**Calculated defect formation energy, density of states near the Fermi level and maximum shift of a host atom for point defects in crystals that contain tin**

For 16 point defects in crystals that contain tin, the defect formation energy, density of states near the Fermi level and maximum shift of a host atom given below were calculated with PBEsol using the unnamed plane-wave code.

```json
[
  {"crystal": "SiGeSn", "crystal structure": "P3m1", "defect": "Si vacancy (next to 3 Si and 1 Sn), cell of 23 atoms", "defect formation energy (eV)": 1.261, "DOS within 0.4 eV of the Fermi level (states/eV per atom)": 0.30, "max. shift of a host atom (Å)": 2.022},
  {"crystal": "CoSn2", "crystal structure": "I4/mcm", "defect": "Sn interstitial, cell of 25 atoms", "defect formation energy (eV)": 5.469, "DOS within 0.4 eV of the Fermi level (states/eV per atom)": 0.51, "max. shift of a host atom (Å)": 1.081},
  {"crystal": "Ir3SnO8", "crystal structure": "P2/m", "defect": "N interstitial, cell of 25 atoms", "defect formation energy (eV)": 3.839, "DOS within 0.4 eV of the Fermi level (states/eV per atom)": 0.35, "max. shift of a host atom (Å)": 0.730},
  {"crystal": "Si3GeSn", "crystal structure": "R3m", "defect": "Si vacancy (site 5 of 6), cell of 29 atoms", "defect formation energy (eV)": 3.095, "DOS within 0.4 eV of the Fermi level (states/eV per atom)": 0.22, "max. shift of a host atom (Å)": 0.582},
  {"crystal": "SiGe3Sn4", "crystal structure": "Pm", "defect": "Sn vacancy (site 1 of 4), cell of 31 atoms", "defect formation energy (eV)": 2.510, "DOS within 0.4 eV of the Fermi level (states/eV per atom)": 0.29, "max. shift of a host atom (Å)": 0.576},
  {"crystal": "AuSn4", "crystal structure": "C2/c", "defect": "H interstitial, cell of 31 atoms", "defect formation energy (eV)": 0.634, "DOS within 0.4 eV of the Fermi level (states/eV per atom)": 0.39, "max. shift of a host atom (Å)": 0.394},
  {"crystal": "In3Cu8Sn", "crystal structure": "R3m", "defect": "N interstitial, cell of 37 atoms", "defect formation energy (eV)": 2.271, "DOS within 0.4 eV of the Fermi level (states/eV per atom)": 0.26, "max. shift of a host atom (Å)": 0.386},
  {"crystal": "CoRu2Sn", "crystal structure": "Heusler", "defect": "Co-on-Sn antisite, cell of 32 atoms", "defect formation energy (eV)": 1.219, "DOS within 0.4 eV of the Fermi level (states/eV per atom)": 1.43, "max. shift of a host atom (Å)": 0.371},
  {"crystal": "Si4Ge3Sn4C5", "crystal structure": "Pm", "defect": "Sn vacancy (site 1 of 4), cell of 31 atoms", "defect formation energy (eV)": 2.681, "DOS within 0.4 eV of the Fermi level (states/eV per atom)": 0.18, "max. shift of a host atom (Å)": 0.329},
  {"crystal": "Ni2CuAg3Sn2", "crystal structure": "Amm2", "defect": "Ag vacancy (next to 4 Ag, 4 Ni and 4 Sn), cell of 31 atoms", "defect formation energy (eV)": 0.343, "DOS within 0.4 eV of the Fermi level (states/eV per atom)": 0.51, "max. shift of a host atom (Å)": 0.236},
  {"crystal": "Si5GeSnPb", "crystal structure": "Cm", "defect": "Sn-on-Si antisite (site 3 of 3), cell of 32 atoms", "defect formation energy (eV)": 0.041, "DOS within 0.4 eV of the Fermi level (states/eV per atom)": 0.11, "max. shift of a host atom (Å)": 0.186},
  {"crystal": "Ge2Sn", "crystal structure": "P3m1", "defect": "Ge-on-Sn antisite (site 2 of 2), cell of 24 atoms", "defect formation energy (eV)": -0.080, "DOS within 0.4 eV of the Fermi level (states/eV per atom)": 0.09, "max. shift of a host atom (Å)": 0.157},
  {"crystal": "Si2GeSn", "crystal structure": "P3m1", "defect": "Sn-on-Ge antisite, cell of 36 atoms", "defect formation energy (eV)": 0.112, "DOS within 0.4 eV of the Fermi level (states/eV per atom)": 0.08, "max. shift of a host atom (Å)": 0.141},
  {"crystal": "SnC", "crystal structure": "R3m", "defect": "Cu interstitial, cell of 33 atoms", "defect formation energy (eV)": 2.329, "DOS within 0.4 eV of the Fermi level (states/eV per atom)": 0.13, "max. shift of a host atom (Å)": 0.125},
  {"crystal": "Cu3Sn", "crystal structure": "P6_3/mmc", "defect": "H interstitial, cell of 25 atoms", "defect formation energy (eV)": 0.747, "DOS within 0.4 eV of the Fermi level (states/eV per atom)": 0.26, "max. shift of a host atom (Å)": 0.124},
  {"crystal": "GeSnSb4Te8", "crystal structure": "P-1", "defect": "Sb-on-Te antisite (site 1 of 4), cell of 28 atoms", "defect formation energy (eV)": -0.177, "DOS within 0.4 eV of the Fermi level (states/eV per atom)": 0.43, "max. shift of a host atom (Å)": 0.104}
]
```

- A larger maximum shift of a host atom tends to go with a higher defect formation energy in this table.
- The tendency does not hold for the H interstitial in AuSn4 and the Cu interstitial in SnC. Although the H interstitial in AuSn4 has the larger maximum shift of a host atom, 0.394 Å compared with 0.125 Å, its defect formation energy of 0.634 eV is lower than the 2.329 eV of the Cu interstitial in SnC.
- The Si vacancy in SiGeSn and the Sn vacancy in Si4Ge3Sn4C5 form a further exception: the Si vacancy in SiGeSn has the larger maximum shift of a host atom (2.022 Å against 0.329 Å), yet its defect formation energy of 1.261 eV is lower than the 2.681 eV of the Sn vacancy in Si4Ge3Sn4C5.
- The defect formation energy ranges from -0.177 eV for the Sb-on-Te antisite in GeSnSb4Te8 to 5.469 eV for the Sn interstitial in CoSn2.

Each defect energy is for a neutral defect, with the pure elements as the source and sink of atoms.